**Formation energy, Fermi velocity, lattice parameter a and density across crystals of space group R-3m that contain sulfur**

The formation energy, Fermi velocity, lattice parameter a and density of 14 crystals of space group R-3m that contain sulfur were calculated with PBEsol in VASP and are gathered in the table that follows.

```json
[
  {"crystal": "VGaS2", "formation energy (eV/atom)": -0.7185, "mean Fermi velocity (×10⁵ m/s)": 4.764, "a (Å)": 3.09, "density (g/cm³)": 4.50},
  {"crystal": "TaHgS2", "formation energy (eV/atom)": -0.7987, "mean Fermi velocity (×10⁵ m/s)": 5.544, "a (Å)": 3.29, "density (g/cm³)": 8.95},
  {"crystal": "AuSbS2", "formation energy (eV/atom)": -0.0466, "mean Fermi velocity (×10⁵ m/s)": 7.349, "a (Å)": 3.93, "density (g/cm³)": 8.01},
  {"crystal": "Gd2SeS", "formation energy (eV/atom)": -2.0793, "mean Fermi velocity (×10⁵ m/s)": 3.028, "a (Å)": 3.97, "density (g/cm³)": 7.88},
  {"crystal": "Hg2SeS", "formation energy (eV/atom)": -0.0747, "mean Fermi velocity (×10⁵ m/s)": 6.096, "a (Å)": 3.94, "density (g/cm³)": 9.83},
  {"crystal": "Ga2CS", "formation energy (eV/atom)": 0.2545, "mean Fermi velocity (×10⁵ m/s)": 6.496, "a (Å)": 3.27, "density (g/cm³)": 5.87},
  {"crystal": "In2CS", "formation energy (eV/atom)": 0.3782, "mean Fermi velocity (×10⁵ m/s)": 6.000, "a (Å)": 3.55, "density (g/cm³)": 6.84},
  {"crystal": "TaVS2", "formation energy (eV/atom)": -0.5583, "mean Fermi velocity (×10⁵ m/s)": 3.247, "a (Å)": 3.04, "density (g/cm³)": 8.65},
  {"crystal": "Tl2CS", "formation energy (eV/atom)": 0.9082, "mean Fermi velocity (×10⁵ m/s)": 6.328, "a (Å)": 3.69, "density (g/cm³)": 10.09},
  {"crystal": "Al2TeS", "formation energy (eV/atom)": -0.3442, "mean Fermi velocity (×10⁵ m/s)": 7.094, "a (Å)": 3.94, "density (g/cm³)": 4.35},
  {"crystal": "Zr2SN", "formation energy (eV/atom)": -1.7619, "mean Fermi velocity (×10⁵ m/s)": 5.676, "a (Å)": 3.39, "density (g/cm³)": 6.46},
  {"crystal": "Cd2TeS", "formation energy (eV/atom)": -0.3520, "mean Fermi velocity (×10⁵ m/s)": 5.404, "a (Å)": 4.01, "density (g/cm³)": 6.84},
  {"crystal": "InAgS2", "formation energy (eV/atom)": -0.3871, "mean Fermi velocity (×10⁵ m/s)": 3.402, "a (Å)": 3.76, "density (g/cm³)": 6.22},
  {"crystal": "HgSnS2", "formation energy (eV/atom)": -0.2637, "mean Fermi velocity (×10⁵ m/s)": 6.026, "a (Å)": 3.98, "density (g/cm³)": 7.31}
]
```

No crystal here exceeds AuSbS2 in Fermi velocity, and none falls below Gd2SeS, whose value of 3.028 ×10⁵ m/s compares with 7.349 ×10⁵ m/s for AuSbS2. The formation energy and the Fermi velocity move largely in step, and a higher Fermi velocity is found mostly among the crystals whose formation energy is higher. Among the crystals that break the pattern are In2CS and Al2TeS, where a higher formation energy for In2CS (0.3782 eV/atom against -0.3442 eV/atom) goes with a lower Fermi velocity (6.000 ×10⁵ m/s against 7.094 ×10⁵ m/s). Another departure from the trend appears with InAgS2 and Zr2SN. Although the formation energy of InAgS2 is higher (-0.3871 eV/atom compared with -1.7619 eV/atom for Zr2SN), its Fermi velocity (3.402 ×10⁵ m/s) is lower than that of Zr2SN (5.676 ×10⁵ m/s).